### Maximum gap near the Fermi level and defect formation energy of copper interstitials in crystals that contain oxygen

For 11 copper interstitials in crystals that contain oxygen, the table reports maximum gap near the Fermi level and defect formation energy as obtained from calculations with PBE. These calculations were carried out in GPAW 26.7.0.

```
crystal    crystal structure                             defect  max. gap near the Fermi level (eV)  defect formation energy (eV)
ZrHf3O8                I-42m  Cu interstitial, cell of 25 atoms                                 2.4                         5.431
Ba2SrO3                P-3m1  Cu interstitial, cell of 25 atoms                                 2.0                         3.728
LaYNb2O8                  C2  Cu interstitial, cell of 25 atoms                                 1.9                         4.031
Lu2TaNbO8                 P2  Cu interstitial, cell of 25 atoms                                 1.8                         4.129
Y2SeO2                 P-3m1  Cu interstitial, cell of 31 atoms                                 1.7                         3.046
SiO2                  Pna2_1  Cu interstitial, cell of 25 atoms                                 1.5                         3.915
MgZnO2                    Cm  Cu interstitial, cell of 33 atoms                                 1.3                         3.699
Si2P2O                Cmc2_1  Cu interstitial, cell of 31 atoms                                 1.1                         1.228
TaNbO5                  Pmm2  Cu interstitial, cell of 29 atoms                                 0.6                         1.787
CuAuO                   Cmme  Cu interstitial, cell of 25 atoms                                 0.4                         1.480
AlIn3O6                   R3  Cu interstitial, cell of 41 atoms                                 0.3                         3.544
```

In most cases, a larger maximum gap near the Fermi level goes with a higher defect formation energy. The trend does not hold for the Cu interstitial in Si2P2O relative to the Cu interstitial in AlIn3O6. The maximum gap near the Fermi level is larger for the Cu interstitial in Si2P2O (1.1 eV) than for the Cu interstitial in AlIn3O6 (0.3 eV). The defect formation energy of the Cu interstitial in Si2P2O (1.228 eV) is nonetheless lower than that of the Cu interstitial in AlIn3O6 (3.544 eV). The defect energies assume exchange of atoms with the pure elements. The defects themselves are neutral.